The table lists the density of states near the Fermi level and change in volume per atom of 16 point defects in crystals that contain tin, as calculated with PBEsol in the unnamed code.

```
crystal     crystal structure                                                                defect  DOS within 0.4 eV of the Fermi level (states/eV per atom)  change in volume (%)
Ge7SnC4                    Cm                                                              8.33% Ga                                                        0.1                   3.2
Ge2Sn3                   R-3m                                            Bi-doped, cell of 30 atoms                                                        0.2                   2.3
CuAuSn2                  P312                                                              16.7% Ag                                                        0.4                   1.6
GeSn3C2                  P3m1                                                                 25% N                                                        0.3                   1.3
SnP                 rock salt                                            Bi-doped, cell of 32 atoms                                                        0.3                   1.0
Zn3CdAg3Sn               Pmm2                                            Sb-doped, cell of 32 atoms                                                        0.3                   0.5
Na3Sn                  I4/mmm                                            Bi-doped, cell of 32 atoms                                                        0.4                   0.3
Ti2SnC               P6_3/mmc  Nb-doped, +1.6% biaxial strain in the (0001) plane, cell of 32 atoms                                                        0.5                   0.2
Ti2Sn                P6_3/mmc                                            Nb-doped, cell of 36 atoms                                                        0.9                   0.1
SiSn                       Cm                                            Sb-doped, cell of 32 atoms                                                        0.2                   0.1
ZrTiSn2                Pmn2_1                                            In-doped, cell of 32 atoms                                                        0.5                   0.0
SiGeSn2                  P3m1                                            In-doped, cell of 32 atoms                                                        0.2                  -0.2
SiGe2Sn                Pmn2_1                                            In-doped, cell of 32 atoms                                                        0.1                  -0.2
Si3GeSn4                  R3m     B-doped, +1% biaxial strain in the (0001) plane, cell of 32 atoms                                                        0.2                  -0.6
La5Sn3               P6_3/mcm                                                              8.33% Ga                                                        1.2                  -0.8
AuSn                NiAs type                                            Ir-doped, cell of 32 atoms                                                        0.4                  -1.7
```

Within this set of crystals, the change in volume per atom shows no evident dependence on the density of states near the Fermi level. Averaged over the 3 crystals that contain carbon, the change in volume per atom is 1.6 %. For the other crystals the average is 0.2 %.